Density, mean nearest-neighbour distance and formation energy in crystals of space group Cm

This table covers 8 crystals of space group Cm. Its columns give the density, mean nearest-neighbour distance and formation energy. The numbers come from r2SCAN+rVV10 calculations run in the unnamed plane-wave code.

| crystal | density (g/cm³) | mean nearest-neighbour distance (Å) | formation energy (eV/atom) |
|---|---|---|---|
| Y2HfSiO7 | 5.22 | 1.85 | -3.64 |
| Y2ZrSiO7 | 4.27 | 1.85 | -3.62 |
| Y2TiSiO7 | 4.02 | 1.80 | -3.60 |
| Sc4Te2Se3S | 4.65 | 2.71 | -1.78 |
| MoSeS | 5.90 | 2.44 | -0.91 |
| GaInSbAs | 5.58 | 2.56 | -0.24 |
| Ge7SnTe4 | 5.49 | 2.53 | 0.02 |
| In8Ag6BiSb | 8.47 | 2.85 | 0.03 |

Let us start with the density. In8Ag6BiSb has the highest density in the table, at 8.47 g/cm³. Y2TiSiO7 has the lowest, at 4.02 g/cm³. A pattern appears when we sort by density. As the density becomes higher, the formation energy mostly becomes higher. Some crystals may break the pattern.

Here is one exception. The density of Y2HfSiO7 is 5.22 g/cm³, and that of Y2TiSiO7 is 4.02 g/cm³. So Y2HfSiO7 has the higher density. But the formation energy of Y2HfSiO7 is lower: -3.64 eV/atom, compared with -3.60 eV/atom for Y2TiSiO7. Some crystals contain yttrium. There are 3 of them. On average, their density is 4.50 g/cm³. For the others, the average is 6.02 g/cm³.